Computed surface energy, density of states near the Fermi level and work function: films with (10-10) faces that contain selenium

VASP 6.6.1 calculations with PBEsol give the surface energy, density of states near the Fermi level and work function listed here for 10 films with (10-10) faces that contain selenium.

```
crystal,crystal structure,film,surface energy (J/m²),DOS within 0.2 eV of the Fermi level (states/eV per atom),work function (eV)
PtTeSe(10-10),P-3m1,6.8 Å,0.539,0.2,5.0
Ba2TiMnSe6(10-10),P-3m1,18.0 Å,0.265,0.3,4.1
PdSe(10-10),NiAs type,9.9 Å,0.599,0.6,5.2
MnSe(10-10),NiAs type,9.8 Å,0.608,0.6,4.8
NiSe(10-10),NiAs type,15.8 Å,0.654,0.7,5.1
VCrSe2(10-10),P-3m1,6.3 Å,0.562,0.9,4.6
CoSe(10-10),NiAs type,9.2 Å,0.665,0.9,5.0
VSe(10-10),NiAs type,6.3 Å,0.666,1.0,4.6
TiSe(10-10),NiAs type,8.7 Å,1.086,1.2,3.9
FeSe(10-10),NiAs type,6.4 Å,0.788,1.2,4.9
```

The density of states near the Fermi level and the surface energy tend to rise together: a higher density of states near the Fermi level mostly comes with a higher surface energy. An exception: VCrSe2(10-10) has a higher density of states near the Fermi level than MnSe(10-10) (0.9 states/eV per atom against 0.6 states/eV per atom), while its surface energy is lower (0.562 J/m² against 0.608 J/m²).